Here we list formation energy and maximum atomic spin moment for 11 crystals that contain cobalt. The calculations used PBE and were run in VASP.

| crystal | structure | formation energy (eV/atom) | max. spin moment of an atom (μB) |
|---|---|---|---|
| Mn3Zn2Co6Sb | P-3m1 | −0.050 | 2.86 |
| Co5NiRu | Cm | 0.095 | 1.74 |
| Co2NiCu3Ir2 | P2 | 0.103 | 1.74 |
| Co3Ni2Cu2 | I4mm | 0.034 | 1.73 |
| Nb3Mn2CoSi3 | Amm2 | −0.591 | 1.43 |
| Ca2Nb3Co8Ni6 | R-3m | 0.028 | 1.26 |
| FeCoB2 | Pbcm | −0.361 | 1.06 |
| InCo2Sb | P2_1 | 0.220 | 0.81 |
| Co6SiBi4 | P6_3/mmc | 0.261 | 0.00 |
| Hf6Be15Co8 | Fm-3m | −0.335 | 0.00 |
| NbCoB2 | Pnma | −0.612 | 0.00 |

In this table, the maximum atomic spin moment says little about the formation energy.